# On the mean nearest-neighbour distance, transverse speed of sound and Young's modulus of crystals of three elements

This section records the mean nearest-neighbour distance, transverse speed of sound and Young's modulus calculated for 11 crystals of three elements. All values came from r2SCAN calculations carried out in VASP 6.6.1.

| crystal | structure | mean nearest-neighbour distance (Å) | transverse speed of sound (km/s) | Young's modulus (GPa) |
|---|---|---|---|---|
| BeWO4 | F-43m | 1.64 | 2.9 | 81 |
| Si2GeO6 | Cm | 1.80 | 5.4 | 348 |
| B4BiP3 | Amm2 | 2.00 | 4.8 | 286 |
| TiCdN2 | I-42d | 2.01 | 3.0 | 134 |
| PbSb2O6 | P-31m | 2.06 | 2.7 | 126 |
| TiMoN2 | Pmm2 | 2.15 | 5.8 | 591 |
| GaCuSe2 | I-42d | 2.41 | 2.4 | 84 |
| GaAlAs2 | P3m1 | 2.45 | 3.2 | 114 |
| HgCdSe2 | R3m | 2.67 | 1.5 | 39 |
| In2SbAs | P-4m2 | 2.71 | 2.1 | 63 |
| BaSrPb4 | P2/m | 3.20 | 1.5 | 44 |

No crystal in the table exceeded BaSrPb4 in mean nearest-neighbour distance (3.20 Å), and none fell below BeWO4 (1.64 Å). On the whole, where the mean nearest-neighbour distance was larger, the transverse speed of sound was lower. Compared with BeWO4, TiMoN2 had a larger mean nearest-neighbour distance, 2.15 Å against 1.64 Å, and yet a higher transverse speed of sound, 5.8 km/s against 2.9 km/s, contrary to the tendency. With almost the same mean nearest-neighbour distance (2.00 Å against 2.01 Å), B4BiP3 and TiCdN2 still differed markedly in transverse speed of sound (4.8 km/s against 3.0 km/s).